Calculated densities of crystals of three elements

The densities in this table belong to 10 crystals of three elements and result from calculations with r2SCAN+D3(BJ) in VASP 6.6.1. Note the difference in origin: the calculations give the other values, while the formula gives the mean atomic mass.

```
crystal   structure  mean atomic mass (u)  density (g/cm³)
Mg2ZnP2      I4/mmm                    35            2.842
Be2AsI         P3m1                    55            4.190
TiSnS4        P-6m2                    49            3.891
Mo2TeSe3       P3m1                    93            7.129
MoSeS            Cm                    69            5.980
P3H5O10         P-1                    14            2.676
Ga5InSe6         Cm                    78            5.122
Hg3SO6       P3_121                    73            8.328
GaIn3Se4         Pm                    91            5.376
Zr2SeS3       P-3m1                    60            4.216
```

Sort the table by density, and the mean atomic mass mostly increases along with it. Compare MoSeS and Ga5InSe6: the density is 5.980 g/cm³ for MoSeS and 5.122 g/cm³ for Ga5InSe6, while the mean atomic mass is 69 u and 78 u. So MoSeS has the higher density but a lower mean atomic mass.

Although the atoms of Ga5InSe6 are heavier, it is the less dense of the two, because they take up more room: 25.321 Å³ per atom against 19.159 Å³ for MoSeS. Hg3SO6 and GaIn3Se4 also break the trend: Hg3SO6 has the higher density (8.328 g/cm³ against 5.376 g/cm³), yet its mean atomic mass is lower (73 u against 91 u). The larger volume per atom of GaIn3Se4 explains why it is less dense than Hg3SO6 despite its heavier atoms. Each atom of GaIn3Se4 occupies 28.186 Å³, compared with 14.552 Å³ in Hg3SO6. The density ranges from 2.676 g/cm³ for P3H5O10 up to 8.328 g/cm³ for Hg3SO6.